### Crystals that contain tellurium: effective electron mass and minimum direct gap

The following 6 crystals that contain tellurium were calculated with r2SCAN+rVV10 in VASP, and the table gives their effective electron mass and minimum direct gap. The input structures were relaxed with HSE06+D3 prior to this work. The mean atomic mass requires no calculation beyond the formula of each crystal.

| crystal | mean atomic mass (u) | electron mass (mₑ) | minimum direct gap (eV) |
|---|---|---|---|
| Te2C (Pnma) | 89.1 | 0.901 | 1.4 |
| YSiTe3 (P-31m) | 100.0 | 0.442 | 1.3 |
| ScSiTe3 (P-31m) | 91.2 | 0.520 | 1.2 |
| As2Te2S (R-3m) | 87.4 | 0.106 | 0.8 |
| P2Te2S (R-3m) | 69.8 | 0.099 | 0.8 |
| In2TeSe (P-3m1) | 109.1 | 0.108 | 0.6 |

There is a tendency for the effective electron mass to be larger in crystals whose minimum direct gap is larger, with some exceptions. The tendency does not hold for P2Te2S compared with In2TeSe. With a larger minimum direct gap (0.8 eV, against 0.6 eV for In2TeSe), P2Te2S has a smaller effective electron mass, 0.099 mₑ against 0.108 mₑ. Of the crystals listed, Te2C has the largest minimum direct gap, at 1.4 eV, and In2TeSe the smallest, at 0.6 eV.